# Effective electron mass, effective hole mass and mean nearest-neighbour distance for a set of crystals that contain zinc

We calculated the effective electron mass, effective hole mass and mean nearest-neighbour distance for 21 crystals that contain zinc and collected the results in the table below. The method was r2SCAN, and the program was VASP. Unlike the other columns, the mean atomic mass needed no calculation. We worked it out from the formula.

| crystal | structure | electron mass (mₑ) | mean atomic mass (u) | hole mass (mₑ) | mean nearest-neighbour distance (Å) |
|---|---|---|---|---|---|
| ZnHgSe2 | Cm | 0.046 | 106 | 0.136 | 2.514 |
| Zn2SiGeAs4 | Pc | 0.277 | 66 | 0.183 | 2.389 |
| ZnCd5Te3Se3 | Cm | 0.096 | 104 | 0.252 | 2.663 |
| Zn7Te5SeS | Cm | 0.130 | 86 | 0.253 | 2.519 |
| Zn5Te3Se2 | Cm | 0.117 | 87 | 0.255 | 2.532 |
| ZnHgS2 | R3m | 0.102 | 83 | 0.261 | 2.387 |
| ZnSiAsP | I2_12_12_1 | 0.353 | 50 | 0.261 | 2.316 |
| Zn2CdTe3 | Cmc2_1 | 0.106 | 104 | 0.268 | 2.678 |
| Zn8TeSe3S4 | P3m1 | 0.159 | 63 | 0.329 | 2.384 |
| ZnBeTe2 | P3m1 | 0.357 | 82 | 0.333 | 2.507 |
| Zn4Si3SnP8 | C2 | 0.403 | 45 | 0.334 | 2.292 |
| Zn2SeS | R3m | 0.164 | 60 | 0.334 | 2.362 |
| Sc4MnZnSe8 | F-43m | 0.245 | 67 | 0.348 | 2.557 |
| Zn2CdSe3 | P3m1 | 0.115 | 80 | 0.368 | 2.483 |
| Zn3TeS2 | Cmc2_1 | 0.162 | 65 | 0.395 | 2.394 |
| Zn3CdO4 | Pm | 0.143 | 47 | 0.444 | 1.993 |
| Zn2HgS3 | P3m1 | 0.152 | 71 | 0.453 | 2.377 |
| ZnBeS2 | P-4m2 | 0.406 | 35 | 0.461 | 2.184 |
| Mg5ZnTeSe3S2 | Pm | 0.225 | 51 | 0.561 | 2.486 |
| ZnHgPbSe3 | P3m1 | 0.148 | 118 | 0.588 | 2.629 |
| ZnCS3 | R-3c | 0.446 | 35 | 0.781 | 1.868 |

Of all the crystals, Zn2CdTe3 had the largest mean nearest-neighbour distance (2.678 Å), while ZnCS3 had the smallest (1.868 Å). As a rule, a higher mean atomic mass went along with a larger mean nearest-neighbour distance in this table. The rule was a tendency, and it had exceptions. The trend breaks for Zn2HgS3 and Mg5ZnTeSe3S2. Although the mean atomic mass of Zn2HgS3 is higher (71 u, compared with 51 u for Mg5ZnTeSe3S2), the mean nearest-neighbour distance of Zn2HgS3 is smaller (2.377 Å, compared with 2.486 Å). A second case that broke the pattern involved ZnHgS2 and Sc4MnZnSe8. For ZnHgS2 we obtained a mean atomic mass of 83 u and a mean nearest-neighbour distance of 2.387 Å, and for Sc4MnZnSe8 a mean atomic mass of 67 u and a mean nearest-neighbour distance of 2.557 Å. So ZnHgS2 had the higher mean atomic mass, but its mean nearest-neighbour distance was smaller.